In VASP 6.6.1, with TPSS, the minimum direct gap and electron affinity were calculated for 14 films with (110) faces, and the table reports the results. Before these calculations, all structures were relaxed with PBEsol.

```
crystal,crystal structure,film,minimum direct gap (eV),electron affinity (eV)
RbH(110),rock salt,12.6 Å,3.047,0.7
CsCl(110),CsCl type,11.5 Å,4.702,0.8
LiCl(110),rock salt,14.3 Å,5.485,1.3
ZrHfO4(110),I4_1/a,7.1 Å,3.759,2.1
ScAlGaN3(110),I4mm,8.6 Å,1.681,2.4
MgO(110),–,"7 Å, Mg at the surface",2.116,2.4
Pb2SeS(110),P4/mmm,12.0 Å,1.044,3.3
In3As2P(110),C222_1,11.4 Å,1.141,3.8
GeSnTeSe(110),P4mm,8.9 Å,0.511,3.9
InAs(110),zinc blende,10.8 Å,0.784,4.1
AlSb(110),zinc blende,8.7 Å,1.272,4.2
Mg3ZnO4(110),–,"12 Å, Zn at the surface",1.531,4.2
In2TeS(110),Pmn2_1,7.8 Å,0.868,4.6
In2Se3(110),Imm2,11.6 Å,1.407,4.6
```

- Taken over the whole table, a smaller minimum direct gap is mostly found together with a larger electron affinity.
- With an electron affinity of 4.6 eV, In2Se3(110) exceeds GeSnTeSe(110) (3.9 eV) in this respect, yet the minimum direct gap of In2Se3(110), 1.407 eV, is larger than that of GeSnTeSe(110), 0.511 eV.
- A further case runs counter to this pattern. Of the two, Mg3ZnO4(110) has the larger electron affinity (4.2 eV, against 3.3 eV for Pb2SeS(110)), and still its minimum direct gap is larger, with 1.531 eV compared with 1.044 eV.
- At 5.485 eV, the minimum direct gap of LiCl(110) is the largest in the set. That of GeSnTeSe(110), 0.511 eV, is the smallest.